The table below lists the calculated formation energy and lattice parameter a of 17 crystals of space group P-6m2 that contain sulfur. All values were obtained with PBE+D3(BJ) in VASP 6.6.1.

| crystal | formation energy (eV/atom) | a (Å) |
|---|---|---|
| NbW2MoS8 | −1.0057 | 3.1875 |
| TaMoTe2S2 | −0.7123 | 3.3690 |
| TaReMo2S8 | −0.8801 | 3.2047 |
| SnTeS | −0.1022 | 3.6204 |
| Re2SeS3 | −0.3128 | 3.1394 |
| NbReS4 | −0.7981 | 3.2596 |
| HfTaW2S8 | −1.0827 | 3.2727 |
| HfSeS | −1.3120 | 3.5646 |
| ZrSeS | −1.3284 | 3.5997 |
| TaPt3Te2S6 | −0.2367 | 3.4568 |
| W3SnS8 | −0.6832 | 3.2560 |
| TiWSe2S2 | −0.9157 | 3.2711 |
| ZrWTeS3 | −0.9100 | 3.3130 |
| NbMoSeS3 | −0.9754 | 3.2506 |
| TiSeS | −1.1248 | 3.3824 |
| PtW3S8 | −0.6441 | 3.1889 |
| TaReS4 | −0.7942 | 3.2622 |

Within this table, the formation energy and the lattice parameter a show no clear relation to each other. Of the entries, 4 crystals contain rhenium, and their mean lattice parameter a is 3.2165 Å, whereas the remaining crystals average 3.3641 Å.